We calculated the formation energy, transverse speed of sound, bulk modulus and volume per atom of 8 crystals of two elements with PBEsol in the unnamed code. The results are collected in the table below.

```
crystal             formation energy (eV/atom)  transverse speed of sound (km/s)  bulk modulus (GPa)  volume per atom (Å³)
CdTe (zinc blende)                      -0.382                             1.558               41.36                 34.16
ZnIn2 (fluorite)                         0.044                             1.367               49.70                 22.93
In6Rh (P4/mmm)                          -0.100                             0.810               60.36                 23.37
ThAl (Cmcm)                             -0.276                             2.021               74.49                 25.85
Ti2N (P-31m)                            -1.408                             4.553              215.09                 11.91
Si5C7 (C2)                               0.299                             7.402              221.99                  9.68
V5Ru (Cmmm)                             -0.217                             2.970              227.71                 12.90
RuW (WC type)                            0.091                             2.852              325.96                 14.53
```

When the crystals are compared by transverse speed of sound, those with a higher transverse speed of sound mostly have a smaller volume per atom. The tendency does not hold for CdTe and In6Rh. For CdTe, the transverse speed of sound is 1.558 km/s and the volume per atom is 34.16 Å³. For In6Rh, they are 0.810 km/s and 23.37 Å³. So CdTe has the higher transverse speed of sound but the larger volume per atom. The tendency also fails for ThAl and ZnIn2. ThAl has the higher transverse speed of sound of the two (2.021 km/s and 1.367 km/s), yet the volume per atom of ThAl, 25.85 Å³, is larger than the 22.93 Å³ of ZnIn2.